Maximum gap near the Fermi level and distance to the site's neighbours of point defects in crystals that contain arsenic: calculated values

Calculations with r2SCAN in VASP 6.6.1 gave the maximum gap near the Fermi level and distance to the site's neighbours shown below for 12 point defects in crystals that contain arsenic.

| crystal | crystal structure | defect | max. gap near the Fermi level (eV) | mean distance to neighbours (Å) |
|---|---|---|---|---|
| BaAgAs | P6_3/mmc | S-doped, cell of 24 atoms | 0.2 | 2.76 |
| Ga2InSb2As | I-4m2 | Hf-doped, cell of 30 atoms | 0.6 | 2.77 |
| AlInAs2 | R3m | 7.14% Sn | 0.7 | 2.69 |
| AlIn3As2P2 | Pmm2 | 8.33% Hg | 0.9 | 2.59 |
| Al2SbAs | P-4m2 | Mg-doped, cell of 32 atoms | 1.0 | 2.67 |
| Na3AsSe3 | R3c | Sn-doped, cell of 28 atoms | 1.0 | 2.58 |
| Al3CuAs2Se2 | P-4m2 | S-doped, cell of 32 atoms | 1.1 | 2.44 |
| MgSiAs2 | I-42d | S-doped, cell of 32 atoms | 1.3 | 2.48 |
| GaAlAs2 | P3m1 | Be-doped, cell of 48 atoms | 1.4 | 2.30 |
| GeAs | – | 16.7% Al, sheet | 1.5 | 2.51 |
| AlAs | zinc blende | Si-doped, cell of 32 atoms | 1.6 | 2.41 |
| Al5GaAs6 | Cm | Ge-doped, cell of 36 atoms | 1.6 | 2.44 |

As a rule, the maximum gap near the Fermi level is smaller for the crystals whose distance to the site's neighbours is larger. One exception is GeAs with 16.7% Al against S-doped Al3CuAs2Se2: GeAs with 16.7% Al has the larger distance to the site's neighbours (2.51 Å against 2.44 Å), yet its maximum gap near the Fermi level is larger (1.5 eV against 1.1 eV). Ge-doped Al5GaAs6 also runs against the tendency. Its distance to the site's neighbours is larger than that of Be-doped GaAlAs2 (2.44 Å against 2.30 Å), yet its maximum gap near the Fermi level is larger than that of Be-doped GaAlAs2 (1.6 eV against 1.4 eV). The 3 crystals that contain indium have a mean maximum gap near the Fermi level of 0.7 eV. The others average 1.2 eV.